For 9 crystals that contain vanadium, the table reports the density, volume per atom and maximum atomic spin moment, computed at the PBE level in Quantum ESPRESSO. The column of mean atomic mass is computed from composition, not from the calculations.

| crystal | density (g/cm³) | volume per atom (Å³) | max. spin moment of an atom (μB) | mean atomic mass (u) |
|---|---|---|---|---|
| VAlBi (P3_112) | 8.45 | 18.79 | 0.736 | 95.63 |
| VRu (CsCl type) | 9.30 | 13.58 | 0.590 | 76.01 |
| V2CoNi3Sn2 (Pn-3m) | 8.66 | 13.76 | 0.882 | 71.79 |
| VCo4Mo3Si4 (P-43m) | 6.80 | 13.98 | 0.546 | 57.24 |
| Sc2V2SiGe (P4mm) | 4.79 | 16.91 | 0.175 | 48.75 |
| RbYV2O6 (P4/mmm) | 5.40 | 11.45 | 0.754 | 37.23 |
| VMn3O8 (Pmmm) | 4.97 | 9.56 | 2.400 | 28.65 |
| VO2 (fluorite) | 5.14 | 8.93 | 0.960 | 27.65 |
| Li3VNi3O8 (R-3m) | 4.43 | 9.38 | 0.945 | 25.06 |

Of the crystals listed, VMn3O8 has the largest maximum atomic spin moment (2.400 μB) and Sc2V2SiGe the smallest (0.175 μB). As a tendency, the maximum atomic spin moment is smaller for crystals whose volume per atom is larger. One case that departs from this is VAlBi, whose volume per atom of 18.79 Å³ exceeds the 13.98 Å³ of VCo4Mo3Si4, while its maximum atomic spin moment of 0.736 μB is larger than the 0.546 μB of VCo4Mo3Si4.